### Calculated surface energy, work function and density of states near the Fermi level of films with (010) faces that contain silicon

Listed here are 12 films with (010) faces that contain silicon together with their surface energy, work function and density of states near the Fermi level, each calculated with PBEsol in VASP 6.6.1.

<table>
<tr><th>crystal</th><th>crystal structure</th><th>film</th><th>surface energy (J/m²)</th><th>work function (eV)</th><th>DOS within 0.2 eV of the Fermi level (states/eV per atom)</th></tr>
<tr><td>WSiC2(010)</td><td>Pmn2_1</td><td>6.6 Å</td><td>3.0</td><td>4.5</td><td>1.007</td></tr>
<tr><td>ZrHfCo4Si4(010)</td><td>C2/m</td><td>7.4 Å</td><td>2.9</td><td>4.6</td><td>1.020</td></tr>
<tr><td>WMo3Si8(010)</td><td>Immm</td><td>7.8 Å</td><td>2.6</td><td>4.5</td><td>0.592</td></tr>
<tr><td>TiTaSi4(010)</td><td>P2/c</td><td>8.6 Å</td><td>2.5</td><td>4.2</td><td>0.671</td></tr>
<tr><td>W2MoSi5Ge(010)</td><td>Cm</td><td>4.6 Å</td><td>2.3</td><td>4.6</td><td>0.539</td></tr>
<tr><td>WSiGe(010)</td><td>Pmmn</td><td>16.0 Å</td><td>2.2</td><td>4.5</td><td>0.544</td></tr>
<tr><td>Sc2Pt3Si2(010)</td><td>Pbam</td><td>4.3 Å</td><td>2.0</td><td>3.9</td><td>0.690</td></tr>
<tr><td>Ni2SiGe(010)</td><td>P2_1/m</td><td>6.7 Å</td><td>1.9</td><td>4.7</td><td>0.418</td></tr>
<tr><td>SiGeC(010)</td><td>Imm2</td><td>6.9 Å</td><td>1.5</td><td>4.7</td><td>0.167</td></tr>
<tr><td>NiPt5SiGe3(010)</td><td>Amm2</td><td>6.9 Å</td><td>1.4</td><td>4.9</td><td>0.462</td></tr>
<tr><td>Si4GeC(010)</td><td>Imm2</td><td>7.3 Å</td><td>1.3</td><td>4.8</td><td>0.201</td></tr>
<tr><td>Pd2SiGe(010)</td><td>P2_1/m</td><td>3.5 Å</td><td>1.3</td><td>4.6</td><td>0.534</td></tr>
</table>

With values of 0.539 states/eV per atom and 0.534 states/eV per atom, W2MoSi5Ge(010) and Pd2SiGe(010) hardly differ in density of states near the Fermi level. Their surface energy, however, is 2.3 J/m² and 1.3 J/m² respectively. There is a general tendency for the surface energy to be higher in crystals whose density of states near the Fermi level is higher.

Pd2SiGe(010) and SiGeC(010) run against this tendency. Pd2SiGe(010) has the higher density of states near the Fermi level of the two (0.534 states/eV per atom against 0.167 states/eV per atom), yet its surface energy is lower (1.3 J/m² against 1.5 J/m²). Averaged over the 7 crystals that contain germanium, the surface energy is 1.7 J/m². For the others the average is 2.6 J/m².